# Calculated ionisation energy, minimum direct gap, electron affinity and surface energy of films that contain fluorine

For 11 films that contain fluorine, the ionisation energy, minimum direct gap, electron affinity and surface energy were calculated with r2SCAN, using VASP. The results are given in the table below.

| crystal | crystal structure | film | ionisation energy (eV) | minimum direct gap (eV) | electron affinity (eV) | surface energy (J/m²) |
|---|---|---|---|---|---|---|
| Li2ClF(110) | P4/mmm | 21.2 Å | 7.881 | 7.2 | 0.706 | −0.26 |
| KSrCO3F(11-20) | P-6m2 | 5.2 Å | 5.504 | 4.2 | 1.260 | 0.51 |
| NaMgF3(001) | Pnma | 5.3 Å | 8.182 | 6.6 | 1.629 | 0.76 |
| BeF2(0001) | P3_121 | 10.6 Å | 10.157 | 8.0 | 2.199 | 0.95 |
| CaClF(11-20) | P6_3/mmc | 3.9 Å | 8.390 | 6.2 | 2.214 | 0.44 |
| BaCdAsF(100) | P4/nmm | 8.8 Å | 3.586 | 1.3 | 2.334 | 0.68 |
| SrZnAsF(100) | P4/nmm | 6.1 Å | 3.591 | 1.0 | 2.775 | 0.82 |
| KAsF6(11-20) | R-3 | 11.1 Å | 10.086 | 6.3 | 3.746 | 0.12 |
| CdF2(111) | fluorite | 9.3 Å | 8.609 | 4.2 | 4.694 | 0.48 |
| ZnF2(110) | rutile | 13.6 Å | 8.506 | 3.7 | 4.768 | 0.58 |
| GaInF6(11-20) | R-3 | 5.2 Å | 10.221 | 4.6 | 5.611 | 0.86 |

The surface energy ranges from −0.26 J/m² for Li2ClF(110) to 0.95 J/m² for BeF2(0001). In this table, the surface energy and the electron affinity show no clear relation to each other.